**Mean nearest-neighbour distance and density for a set of crystals of space group Pa-3**

So far, 14 crystals of space group Pa-3 have been calculated with SevenNet-l3i5 in SevenNet 0.13.0, and their mean nearest-neighbour distance and density are listed in the table. Only the mean atomic mass does not come from the calculations, since it follows directly from the formula.

```
crystal,mean nearest-neighbour distance (Å),density (g/cm³),mean atomic mass (u)
MgN2O6,1.36,2.2,16.48
AlHO2,1.38,3.6,15.00
SnSe2O6,1.77,4.1,41.41
MgF2,2.05,3.3,20.77
TaO2,2.08,10.8,70.98
CuS2,2.18,4.3,42.56
PtP2,2.27,9.0,85.68
MoP2,2.34,5.0,52.63
NiAs2,2.40,7.1,69.51
PtAs2,2.48,10.3,114.97
RuSe2,2.50,7.9,86.34
PdSe2,2.50,7.1,88.12
PtSb2,2.72,10.4,146.20
PtBi2,2.82,12.8,204.35
```

Where the mean atomic mass is higher, the mean nearest-neighbour distance is usually larger too. Against this trend, TaO2 has a higher mean atomic mass than MoP2 (70.98 u and 52.63 u), but its mean nearest-neighbour distance of 2.08 Å is smaller than the 2.34 Å of MoP2. For mean nearest-neighbour distance, the range runs from 1.36 Å for MgN2O6 up to 2.82 Å for PtBi2. In the series PtP2 2.27 Å, PtAs2 2.48 Å, PtSb2 2.72 Å, PtBi2 2.82 Å, where one element moves down its group, the mean nearest-neighbour distance rises at each step.